**Films with (110) faces compared by density of states near the Fermi level and work function**

This table gives calculated values of the density of states near the Fermi level and work function for 8 films with (110) faces, obtained with rSCAN in GPAW 26.7.0. Structural relaxation preceded the calculations and was done with PBEsol.

```json
[
  {"crystal": "Ta(110)", "crystal structure": "–", "film": "14 Å, Ta at the surface", "DOS within 0.2 eV of the Fermi level (states/eV per atom)": 1.180, "work function (eV)": 4.92},
  {"crystal": "Nb2RhIr(110)", "crystal structure": "–", "film": "8 Å, Ir at the surface", "DOS within 0.2 eV of the Fermi level (states/eV per atom)": 1.097, "work function (eV)": 4.63},
  {"crystal": "Ba3Sr(110)", "crystal structure": "Fm-3m", "film": "6.8 Å", "DOS within 0.2 eV of the Fermi level (states/eV per atom)": 1.435, "work function (eV)": 2.53},
  {"crystal": "CoSi2(110)", "crystal structure": "fluorite", "film": "9.4 Å", "DOS within 0.2 eV of the Fermi level (states/eV per atom)": 0.539, "work function (eV)": 5.06},
  {"crystal": "Ta2Au(110)", "crystal structure": "–", "film": "14 Å, Au at the surface", "DOS within 0.2 eV of the Fermi level (states/eV per atom)": 0.943, "work function (eV)": 4.34},
  {"crystal": "WMoSi4(110)", "crystal structure": "Cmme", "film": "7.8 Å", "DOS within 0.2 eV of the Fermi level (states/eV per atom)": 0.397, "work function (eV)": 4.93},
  {"crystal": "NiMo(110)", "crystal structure": "P4/mmm", "film": "7.4 Å", "DOS within 0.2 eV of the Fermi level (states/eV per atom)": 1.016, "work function (eV)": 4.42},
  {"crystal": "Hf(110)", "crystal structure": "fcc", "film": "18.7 Å", "DOS within 0.2 eV of the Fermi level (states/eV per atom)": 1.256, "work function (eV)": 3.38}
]
```

As a rule, a higher density of states near the Fermi level goes with a smaller work function, though not in every case. Ta(110) and Ta2Au(110) run against this tendency. Although the density of states near the Fermi level of Ta(110) is higher, 1.180 states/eV per atom as against 0.943 states/eV per atom, its work function (4.92 eV) is larger than that of Ta2Au(110) (4.34 eV). The work function ranges from 2.53 eV for Ba3Sr(110) to 5.06 eV for CoSi2(110).